Calculated values of the minimum optical phonon frequency, bulk modulus, maximum zone-centre phonon frequency without LO shift and Debye temperature for 12 crystals that contain oxygen are collected in the table. The calculations used PET-OMAD-S in UPET 0.3.1.

```
crystal,structure,min. optical phonon at Γ (cm⁻¹),bulk modulus (GPa),"max. phonon at Γ, no LO shift (cm⁻¹)",elastic Debye temperature (K)
PdO,P4_2/mmc,157.3,166.6,623.22,296.2
Mg6WSO12,R-3,147.2,147.1,852.06,632.1
CaMgC2O6,R-3,142.7,93.0,1425.69,594.1
Y2O3,P-3m1,138.7,147.4,497.96,413.9
LaScO3,P-6m2,127.8,124.7,648.00,380.6
SrSb2O6,P-31m,119.2,92.7,632.42,391.4
HfSiO,P4/nmm,101.2,183.1,533.50,472.6
CdCO3,R-3c,89.2,100.2,1378.11,395.8
Mg2VInO6,Cc,76.5,100.8,821.01,405.3
LuBi2BrO4,P4/mmm,68.8,79.7,496.34,291.2
HfWO5,Pmc2_1,64.0,43.6,1025.80,306.5
WO3,ReO3 type,-192.9,234.0,581.98,584.9
```

Looking at the minimum optical phonon frequency column, the highest value belongs to PdO (157.3 cm⁻¹) and the lowest to WO3 (-192.9 cm⁻¹). Comparing the bulk modulus with the minimum optical phonon frequency does not reveal any clear pattern here. For the 3 crystals that contain tungsten, the minimum optical phonon frequency averages 6.1 cm⁻¹. The other crystals average 113.5 cm⁻¹.

Negative entries in this phonon table are how imaginary frequencies are listed. When one appears, the structure is not stable in the form given.